**Crystals of space group P4mm: Fermi velocity and density of states near the Fermi level**

For 14 crystals of space group P4mm, the Fermi velocity and density of states near the Fermi level listed here were obtained from calculations with PBE, carried out in FLEUR. Structural relaxation preceded these calculations and was carried out with PBEsol. The mean atomic mass given in the table is determined by the composition alone and does not derive from the calculations.

```
crystal   mean Fermi velocity (×10⁵ m/s)  mean atomic mass (u)  DOS within 0.2 eV of the Fermi level (states/eV per atom)
NiPtSi2                             5.54                 77.49                                                       0.25
ZnAlCd                             10.51                 68.26                                                       0.28
NiPdSi2                             6.23                 55.32                                                       0.28
ZnInCdNi                            7.56                 87.83                                                       0.34
LiZnAl                              9.14                 33.10                                                       0.35
ZnAlGe                             10.10                 55.00                                                       0.38
NbW2Mo                              7.40                139.13                                                       0.45
IrRuSiGe                            4.99                 98.50                                                       0.47
TaAlCoRu                            3.29                 91.98                                                       0.57
TiTaGe2                             5.26                 93.52                                                       0.58
Ti2AlCu                             2.55                 46.57                                                       0.78
TiVMnCo                             2.39                 53.17                                                       0.83
TiAlCoPt                            2.92                 82.22                                                       0.84
TiVMnNi                             2.21                 53.11                                                       1.26
```

Crystals with a higher Fermi velocity tend, on the whole, to have a lower density of states near the Fermi level. An exception is found in ZnAlGe and NiPtSi2. The Fermi velocity of ZnAlGe is higher (10.10 ×10⁵ m/s against 5.54 ×10⁵ m/s), but its density of states near the Fermi level, at 0.38 states/eV per atom, is higher than that of NiPtSi2, at 0.25 states/eV per atom. An additional case of this kind is given by LiZnAl and NiPdSi2, for which the higher Fermi velocity belongs to LiZnAl (9.14 ×10⁵ m/s, compared with 6.23 ×10⁵ m/s for NiPdSi2), whereas the density of states near the Fermi level of LiZnAl is higher (0.35 states/eV per atom, compared with 0.28 states/eV per atom). A mean Fermi velocity of 9.33 ×10⁵ m/s is found for the 4 crystals that contain zinc, and one of 4.28 ×10⁵ m/s for all other crystals in the table. The values of Fermi velocity lie between 2.21 ×10⁵ m/s, found for TiVMnNi, and 10.51 ×10⁵ m/s, found for ZnAlCd.